Here the gap between filled and empty levels and defect formation energy of 9 point defects in crystals that contain silicon are shown. Each value was calculated in VASP 6.6.1, with PBEsol as the method.

```json
[
  {"crystal": "Si", "crystal structure": "diamond", "defect": "F interstitial, cell of 33 atoms", "gap between filled and empty levels (eV)": 0.000, "defect formation energy (eV)": -1.56},
  {"crystal": "SiGeSn2", "crystal structure": "R3m", "defect": "Sn-on-Si antisite, cell of 28 atoms", "gap between filled and empty levels (eV)": 0.017, "defect formation energy (eV)": -0.14},
  {"crystal": "SiGe3", "crystal structure": "P3m1", "defect": "Si-on-Ge antisite (site 6 of 6), cell of 32 atoms", "gap between filled and empty levels (eV)": 0.222, "defect formation energy (eV)": 0.06},
  {"crystal": "Si7Sn", "crystal structure": "P-43m", "defect": "Sn-on-Si antisite (next to 4 Si), cell of 32 atoms", "gap between filled and empty levels (eV)": 0.073, "defect formation energy (eV)": 0.42},
  {"crystal": "Ge2SiN4", "crystal structure": "Pm", "defect": "N vacancy (site 6 of 8), cell of 27 atoms", "gap between filled and empty levels (eV)": 0.000, "defect formation energy (eV)": 2.66},
  {"crystal": "SiGe5", "crystal structure": "Imm2", "defect": "Ge vacancy (next to 4 Ge), cell of 29 atoms", "gap between filled and empty levels (eV)": 0.000, "defect formation energy (eV)": 2.68},
  {"crystal": "SiGe", "crystal structure": "Imm2", "defect": "Si vacancy (site 3 of 5), cell of 29 atoms", "gap between filled and empty levels (eV)": 0.000, "defect formation energy (eV)": 2.74},
  {"crystal": "Si3Ge", "crystal structure": "Cm", "defect": "Si vacancy (site 6 of 9), cell of 23 atoms", "gap between filled and empty levels (eV)": 0.148, "defect formation energy (eV)": 2.90},
  {"crystal": "BeSiN2", "crystal structure": "I-42d", "defect": "Be-on-Si antisite, cell of 32 atoms", "gap between filled and empty levels (eV)": 0.000, "defect formation energy (eV)": 4.98}
]
```

The lowest defect formation energy in this set, -1.56 eV, belongs to the F interstitial in Si, and the highest defect formation energy, 4.98 eV, belongs to the Be-on-Si antisite in BeSiN2. In this table, defect formation energy and gap between filled and empty levels are not related in any clear way.